### Crystals of space group I-4: Young's modulus and elastic constant C11

We used MACE with MACE-MPA-0 to calculate the Young's modulus and elastic constant C11 of 14 crystals of space group I-4. The table shows the values.

| crystal | Young's modulus (GPa) | C11 (GPa) |
|---|---|---|
| Li2CdSiTe4 | 27.04 | 35 |
| MgAg2SiSe4 | 35.50 | 63 |
| MgCu4O5 | 40.09 | 153 |
| MgHgGe2As4 | 47.03 | 74 |
| Li2CdSiS4 | 47.66 | 60 |
| GaPO4 | 48.21 | 60 |
| Al2AsPO8 | 49.12 | 45 |
| AlPO4 | 52.55 | 75 |
| GaCuBSe4 | 54.14 | 67 |
| LiAgB2Se4 | 58.76 | 99 |
| MgCd4O5 | 63.63 | 120 |
| BPO4 | 134.20 | 155 |
| ZrHfNbGeO8 | 176.66 | 371 |
| YTaSi2O8 | 232.19 | 378 |

The highest Young's modulus in the table is that of YTaSi2O8, 232.19 GPa. The lowest is that of Li2CdSiTe4, 27.04 GPa. Where the Young's modulus is higher, the elastic constant C11 is usually higher too. An exception is GaCuBSe4. Its Young's modulus is higher than that of MgCu4O5 (54.14 GPa against 40.09 GPa), but its elastic constant C11 is lower: 67 GPa against 153 GPa.